Computed maximum gap near the Fermi level and distance to the site's neighbours of point defects in crystals that contain selenium

Using the unnamed code with r2SCAN, the maximum gap near the Fermi level and distance to the site's neighbours were calculated for 11 point defects in crystals that contain selenium, and the table below presents them side by side.

```
crystal,crystal structure,defect,max. gap near the Fermi level (eV),mean distance to neighbours (Å)
In2SeS,–,"Sb-doped, sheet, cell of 36 atoms",1.7,2.8427
Zn4BeTe2Se3,Imm2,"Li-doped, cell of 30 atoms",1.7,2.5869
WTeSe,–,"As-doped, sheet, cell of 36 atoms",1.3,2.5177
Zn2GaAgSe4,I-42m,"Sn-doped, cell of 32 atoms",0.9,2.6838
Mg2Pb4Se3S3,Cm,"Cl-doped, cell of 24 atoms",0.9,3.1115
PbSe,rock salt,"Gd-doped, cell of 32 atoms",0.8,2.9515
Bi2SeO2,I4/mmm,7.69% Te,0.8,3.5858
LuTlSe2,R-3m,25% P,0.5,2.7879
Ag2HgSiTe2Se2,C2,"Zn-doped, cell of 32 atoms",0.5,2.6446
GaCuSe2,I-42d,6.25% Tl,0.4,2.6627
Zn3Hg3Te2Se3S,P31m,"B-doped, cell of 36 atoms",0.3,2.2090
```

In this table, the distance to the site's neighbours and the maximum gap near the Fermi level show no clear relation to each other.